### Crystals of space group I-42d that contain nitrogen: volume per atom, density and band gap

For 7 crystals of space group I-42d that contain nitrogen, the volume per atom, density and band gap were calculated with HSE06 using the unnamed plane-wave code, and the results are collected in the table below.

| crystal | volume per atom (Å³) | density (g/cm³) | band gap (eV) |
|---|---|---|---|
| BeCN2 | 6.0 | 3.383 | 5.18 |
| BeGeN2 | 9.1 | 4.985 | 4.46 |
| AgPN2 | 11.0 | 6.297 | 3.38 |
| BePbN2 | 11.7 | 8.670 | 1.19 |
| Hf2GeN4 | 12.7 | 9.072 | 2.73 |
| AgAsN2 | 12.7 | 6.864 | 1.95 |
| ZnCN2 | 13.4 | 3.257 | 4.86 |

There is a general tendency for the density to fall as the band gap rises: a larger band gap mostly goes with a lower density. Compare BeCN2 with ZnCN2: BeCN2 has the larger band gap (5.18 eV against 4.86 eV) but the higher density (3.383 g/cm³ against 3.257 g/cm³). The band gap ranges from 1.19 eV for BePbN2 to 5.18 eV for BeCN2.